Listed here are 9 crystals of space group P6_3/mcm together with their formation energy and lattice parameter a, which were computed with PBE using CP2K 2026.2.

```
crystal   formation energy (eV/atom)   a (Å)
Ti3W2Si3                     -0.5766  7.4101
Zr3W2Si3                     -0.6452  7.7446
Rb2CO3                       -1.6512  5.8468
Nb5N6                        -1.1379  5.2440
Nb5C6                        -0.1260  5.5211
Ti3V2Ge3                     -0.6068  7.4706
Nb3W2Si3                     -0.4346  7.4756
Hf3W2Si3                     -0.6255  7.6688
Nb5P6                        -0.7175  6.0937
```

Among the entries, Nb5C6 has the highest formation energy at -0.1260 eV/atom, while Rb2CO3 has the lowest, at -1.6512 eV/atom. No evident connection between the lattice parameter a and the formation energy emerges from these data. The series Ti3W2Si3 -0.5766 eV/atom, Zr3W2Si3 -0.6452 eV/atom, Hf3W2Si3 -0.6255 eV/atom shows no steady trend in the formation energy down the group.